Germanium-doped crystals that contain carbon compared by distance to the site's neighbours, change in volume per atom and density of states near the Fermi level

The table below lists the distance to the site's neighbours, change in volume per atom and density of states near the Fermi level of 12 germanium-doped crystals that contain carbon. I calculate all values with r2SCAN in the unnamed code.

| crystal | crystal structure | defect | mean distance to neighbours (Å) | change in volume (%) | DOS within 0.4 eV of the Fermi level (states/eV per atom) |
|---|---|---|---|---|---|
| Ca3TiBi2C | P-6m2 | Ge-doped, cell of 28 atoms | 3.4379 | -1.400 | 0.568 |
| Zr5Ga2C3 | R-3m | Ge-doped, cell of 30 atoms | 3.1459 | -0.476 | 0.276 |
| Nb2GaC | P6_3/mmc | Ge-doped, cell of 32 atoms | 2.9726 | -0.096 | 0.400 |
| Ti5Al2C3 | R-3m | Ge-doped, cell of 40 atoms | 2.9565 | -0.512 | 0.315 |
| GaMo2C | P6_3/mmc | Ge-doped, cell of 32 atoms | 2.8851 | 0.110 | 0.546 |
| Ga2Mo2C | P6_3/mmc | Ge-doped, cell of 40 atoms | 2.8759 | 0.155 | 0.390 |
| WC | Immm | Ge-doped, −1.5% biaxial strain in the (110) plane, cell of 32 atoms | 2.4485 | 3.588 | 0.453 |
| TiC | rock salt | Ge-doped, cell of 54 atoms | 2.3558 | 2.316 | 0.152 |
| Si5C | I-4m2 | Ge-doped, cell of 54 atoms | 2.3165 | 0.211 | 0.058 |
| Mn3SnC | Pm-3m | Ge-doped, cell of 40 atoms | 2.3163 | 5.342 | 0.564 |
| ThAl4C4 | I4/m | Ge-doped, cell of 27 atoms | 2.0002 | 0.144 | 0.071 |
| YC2 | I4/mmm | Ge-doped, cell of 24 atoms | 1.8052 | 3.389 | 0.258 |

The distance to the site's neighbours ranges from 1.8052 Å for Ge-doped YC2 up to 3.4379 Å for Ge-doped Ca3TiBi2C. I see a tendency for the change in volume per atom to be smaller in crystals whose distance to the site's neighbours is larger. Ge-doped WC and Ge-doped ThAl4C4 go against this: Ge-doped WC has the larger distance to the site's neighbours (2.4485 Å against 2.0002 Å), yet its change in volume per atom is larger, 3.588 % against 0.144 %. The crystals that contain gallium (4 of them) have a mean distance to the site's neighbours of 2.9699 Å, the others one of 2.4546 Å.